### Calculated band gap and volume per atom of crystals that contain oxygen

Here we compare 14 crystals that contain oxygen. For each one the table gives the band gap and volume per atom. The values come from LDA calculations in SIESTA. As a rule, LDA underestimates band gaps compared with measurement. Volumes from LDA are usually slightly smaller than measured, and densities are therefore slightly too high.

```
crystal	band gap (eV)	volume per atom (Å³)
CaZrTiPbO6 (I-4)	2.56	12.20
Ba2TaIrO6 (P4/mmm)	0.00	12.96
Zr3O (R-3c)	0.00	17.10
TaAgO3 (cubic perovskite)	1.66	12.01
NaZnO4 (P2/m)	0.00	10.16
WO2 (P2_1/c)	0.00	9.70
BaTiSnPbO6 (F-43m)	2.96	12.79
Mg2Zn4GaIn3O12 (Pm)	0.91	12.06
HfW3S4O4 (Cmmm)	0.00	14.41
ZrO2 (fluorite)	3.26	10.70
MgZn6O7 (C2/m)	1.59	9.34
TiO (C2/m)	0.00	10.19
BaSrTi2O6 (Fm-3m)	1.78	11.93
MgZn3O4 (Cm)	1.55	11.44
```

Zr3O has the largest volume per atom in the table, at 17.10 Å³. MgZn6O7 has the smallest, at 9.34 Å³. Compare the band gap with the volume per atom. No clear trend links them in this set.